# Table of densities of states at the Fermi level for crystals of three elements

This table holds calculated values for 14 crystals of three elements. It gives their densities of states at the Fermi level. r2SCAN in VASP 6.6.1 was used. Before these calculations, the structures were relaxed with PBE. The mean atomic mass comes from the formula, not from the calculations.

```json
[
  {"crystal": "VRe2Sn", "structure": "Ama2", "mean atomic mass (u)": 135.5, "DOS at the Fermi level (states/eV per atom)": 0.773},
  {"crystal": "LiAuSe2", "structure": "C2/c", "mean atomic mass (u)": 90.5, "DOS at the Fermi level (states/eV per atom)": 0.058},
  {"crystal": "Ni3PtGe4", "structure": "Pm", "mean atomic mass (u)": 82.7, "DOS at the Fermi level (states/eV per atom)": 0.334},
  {"crystal": "BaCo2As2", "structure": "I4/mmm", "mean atomic mass (u)": 81.0, "DOS at the Fermi level (states/eV per atom)": 0.549},
  {"crystal": "Fe3Cu3Sn2", "structure": "P-6m2", "mean atomic mass (u)": 74.4, "DOS at the Fermi level (states/eV per atom)": 0.423},
  {"crystal": "Ni6Sn2P", "structure": "P-62m", "mean atomic mass (u)": 69.0, "DOS at the Fermi level (states/eV per atom)": 0.254},
  {"crystal": "SrZrFe4", "structure": "F-43m", "mean atomic mass (u)": 67.0, "DOS at the Fermi level (states/eV per atom)": 0.968},
  {"crystal": "TiAl6W", "structure": "P4/mmm", "mean atomic mass (u)": 49.2, "DOS at the Fermi level (states/eV per atom)": 0.278},
  {"crystal": "TiTaAl6", "structure": "P4/mmm", "mean atomic mass (u)": 48.8, "DOS at the Fermi level (states/eV per atom)": 0.243},
  {"crystal": "Fe4Si3Ge", "structure": "R3", "mean atomic mass (u)": 47.5, "DOS at the Fermi level (states/eV per atom)": 0.681},
  {"crystal": "LaTiO3", "structure": "I4/mcm", "mean atomic mass (u)": 47.0, "DOS at the Fermi level (states/eV per atom)": 0.490},
  {"crystal": "ZrTiSi4", "structure": "Amm2", "mean atomic mass (u)": 41.9, "DOS at the Fermi level (states/eV per atom)": 0.184},
  {"crystal": "TiNbAl6", "structure": "P4/mmm", "mean atomic mass (u)": 37.8, "DOS at the Fermi level (states/eV per atom)": 0.258},
  {"crystal": "VRuO4", "structure": "Cmmm", "mean atomic mass (u)": 36.0, "DOS at the Fermi level (states/eV per atom)": 0.583}
]
```

The density of states at the Fermi level is highest for SrZrFe4 (0.968 states/eV per atom) and lowest for LiAuSe2 (0.058 states/eV per atom). No clear tendency connects the mean atomic mass with the density of states at the Fermi level in these crystals. The 3 crystals that contain iron have a mean density of states at the Fermi level of 0.691 states/eV per atom. The others have a mean of 0.364 states/eV per atom.